Films that contain lead: mean nearest-neighbour distance, surface energy and band gap

Listed here are 14 films that contain lead, each with its mean nearest-neighbour distance, surface energy and band gap as calculated in Quantum ESPRESSO at the PBE level.

| crystal | crystal structure | film | mean nearest-neighbour distance (Å) | surface energy (J/m²) | band gap (eV) |
|---|---|---|---|---|---|
| PbF2(001) | Pnma | 11.7 Å | 2.397 | 0.164 | 4.373 |
| PbSnS2(110) | Pmc2_1 | 8.9 Å | 2.646 | 0.212 | 1.307 |
| Pb4SeS3(10-10) | R-3m | 4.9 Å | 2.777 | 0.236 | 1.404 |
| SiPbC2(11-20) | R3m | 6.8 Å | 1.844 | 0.282 | 0.184 |
| HfAl2PbO6(11-20) | P-3m1 | 3.5 Å | 1.906 | 0.284 | 2.670 |
| Pb6SeS5(110) | P2/m | 11.1 Å | 2.785 | 0.355 | 0.869 |
| SnPb2Se2S(11-20) | P3m1 | 6.5 Å | 2.698 | 0.368 | 0.522 |
| MnCoPb(11-20) | P6_3/mmc | 9.0 Å | 2.568 | 0.395 | 0.000 |
| PtRhPb4(110) | Cmme | 10.1 Å | 2.817 | 0.507 | 0.000 |
| LaPb3(111) | Cu3Au type | 5.7 Å | 3.420 | 0.515 | 0.000 |
| Pb2SeS(11-20) | R-3m | 6.5 Å | 2.937 | 0.524 | 0.000 |
| WPb2(0001) | P6_222 | 7.6 Å | 2.919 | 0.593 | 0.000 |
| PbSbAsO6(11-20) | P312 | 7.8 Å | 1.922 | 0.738 | 2.451 |
| YAgPb(10-10) | P-62m | 13.1 Å | 3.006 | 1.023 | 0.000 |

Crystals with a larger band gap mostly have a smaller mean nearest-neighbour distance, although the trend is not strict. One exception to this is Pb4SeS3(10-10), which has a larger band gap than SiPbC2(11-20) (1.404 eV against 0.184 eV), yet its mean nearest-neighbour distance of 2.777 Å is larger than the 1.844 Å of SiPbC2(11-20).